### Table of minimum direct gaps for crystals of space group P3m1 that contain sulfur

Scope: 8 crystals of space group P3m1 that contain sulfur. Quantities: minimum direct gaps. Method: LDA, run in SIESTA. Structures: relaxed in advance with rev-vdW-DF2, not with the method used for these values. Mean atomic mass is derived from the formula, not from the calculations.

```
crystal     mean atomic mass (u)  minimum direct gap (eV)
ZrSO                        46.4                    1.977
W2TeS3                      98.6                    1.029
Zr2Se3S                     75.2                    0.861
Hf2PtSe4S2                 103.6                    1.038
AlGe2SbS5                   50.5                    0.714
Hf2SeS3                     88.7                    1.178
W2SeS3                      90.5                    1.468
ZrSn2Se4S2                  78.7                    0.772
```

Sorting by minimum direct gap gives no clear ordering of the mean atomic mass. The minimum direct gap ranges from 0.714 eV for AlGe2SbS5 to 1.977 eV for ZrSO.